**The density and volume per atom of crystals that contain tin**

Calculations with PET-MAD-S 1.6+D3(BJ), run in UPET, supply the density and volume per atom of the 16 crystals that contain tin in the table. The mean atomic mass does not come from the calculations but follows directly from the formula.

```
crystal     structure  density (g/cm³)  volume per atom (Å³)  mean atomic mass (u)
Si8GeSnC10         Pm              4.1                  11.0                 26.81
SnSiO4         I4_1md              5.9                   9.9                 35.13
Ge3SnO8          Cmmm              6.5                   9.9                 38.72
Sr2TiSnO6       Fm-3m              5.8                  12.6                 43.78
Sr2TiSnO6        I4/m              5.8                  12.5                 43.78
TiSnS4          P-3m1              3.9                  21.1                 49.14
SnO2             C2/m              6.0                  14.0                 50.24
Ti2Sn3S10        C2/m              4.0                  21.6                 51.50
TiSn2S6          C2/m              4.0                  21.8                 53.07
Ba2TiSnO6       Fm-3m              6.7                  13.3                 53.72
Sn3N4           Fd-3m              7.5                  13.1                 58.88
CdSnO2         P4/nmm              6.9                  15.9                 65.78
Sn2SeS3            Cm              4.8                  23.7                 68.76
SnPbO2         P4/nmm              7.7                  19.4                 89.48
PtSn2Se6        P-3m1              6.9                  24.3                100.70
CdCu2SnTe4      I-42m              6.1                  29.7                108.58
```

TiSn2S6 and Ba2TiSnO6 have nearly the same mean atomic mass, 53.07 u and 53.72 u, but their volume per atom differs clearly: 21.8 Å³ against 13.3 Å³. The table shows a tendency for the volume per atom to increase along with the mean atomic mass. Compare Sn3N4 with TiSnS4: the mean atomic mass of Sn3N4, 58.88 u, exceeds that of TiSnS4, 49.14 u, yet the volume per atom of Sn3N4, 13.1 Å³, is smaller than the 21.1 Å³ of TiSnS4.